## Computed density of states near the Fermi level, degree of spin polarisation near the Fermi level and maximum atomic spin moment for crystals that contain rhodium

The density of states near the Fermi level, degree of spin polarisation near the Fermi level and maximum atomic spin moment of the 6 crystals that contain rhodium in the following table are calculated values, obtained with r2SCAN as implemented in GPAW 26.7.0.

```
crystal              DOS within 0.2 eV of the Fermi level (states/eV per atom)  degree of spin polarisation (%)  max. spin moment of an atom (μB)
Co5RhMo2 (Amm2)                                                           0.60                             18.7                               1.1
CrRh3 (Cu3Au type)                                                        1.01                             23.1                               2.7
Al4CoPtRh2 (P4/mmm)                                                       0.34                             33.9                               0.9
Al2CoRh (P4/mmm)                                                          0.26                             47.7                               0.6
VRh2Sn (I4/mmm)                                                           0.68                             58.8                               1.7
FeRh (CsCl type)                                                          0.80                             80.8                               3.4
```

Among the entries, CrRh3 has the highest density of states near the Fermi level at 1.01 states/eV per atom, while Al2CoRh has the lowest, at 0.26 states/eV per atom. In general, a larger maximum atomic spin moment goes along with a higher density of states near the Fermi level in this set. The tendency does not hold for every pair. FeRh has the larger maximum atomic spin moment (3.4 μB against 2.7 μB for CrRh3), yet its density of states near the Fermi level of 0.80 states/eV per atom is lower than that of CrRh3, at 1.01 states/eV per atom. Among the 3 crystals that contain cobalt, the density of states near the Fermi level averages 0.40 states/eV per atom, whereas the others give a mean of 0.83 states/eV per atom.